Table of density of states near the Fermi level, change in volume per atom and distance to the site's neighbours: point defects in crystals that contain bismuth

This table holds the density of states near the Fermi level, change in volume per atom and distance to the site's neighbours of 9 point defects in crystals that contain bismuth, calculated with r2SCAN in the unnamed plane-wave code.

| crystal | crystal structure | defect | DOS within 0.4 eV of the Fermi level (states/eV per atom) | change in volume (%) | mean distance to neighbours (Å) |
|---|---|---|---|---|---|
| Ba10Al10InBi | Pmm2 | 5% Y | 0.462 | -0.94 | 3.9541 |
| PdBi2 | C2/m | 6.25% Sn | 0.408 | -0.89 | 2.8129 |
| BaBiO3 | C2/m | 4.17% N | 0.096 | -0.62 | 2.1452 |
| AgPtBi2 | P-3m1 | Sb-doped, cell of 36 atoms | 0.355 | -0.46 | 2.8506 |
| Pt2Bi3 | P6_3/mmc | 16.7% Pb | 0.482 | -0.38 | 2.8506 |
| Th5Bi3 | P6_3/mcm | 8.33% Sn | 1.079 | 0.12 | 3.4497 |
| Ba6Bi3O2 | I4/mmm | Mo-doped, cell of 33 atoms | 0.520 | 0.32 | 3.7741 |
| Sr4Sn2BiSbP4 | I4mm | Ba-doped, cell of 24 atoms | 0.273 | 1.54 | 3.2453 |
| La2BiO2 | I4/mmm | N-doped, cell of 25 atoms | 0.167 | 1.94 | 2.3226 |

Of all entries, Ba10Al10InBi with 5% Y comes out with the largest distance to the site's neighbours (3.9541 Å). The smallest distance to the site's neighbours is that of BaBiO3 with 4.17% N, at 2.1452 Å. Sorting by density of states near the Fermi level roughly sorts by distance to the site's neighbours too, since higher densities of states near the Fermi level tend to come with larger distances to the site's neighbours. PdBi2 with 6.25% Sn and Ba-doped Sr4Sn2BiSbP4 go against this. PdBi2 with 6.25% Sn has the higher density of states near the Fermi level of the two, 0.408 states/eV per atom compared with 0.273 states/eV per atom, but its distance to the site's neighbours, 2.8129 Å, is smaller than the 3.2453 Å of Ba-doped Sr4Sn2BiSbP4.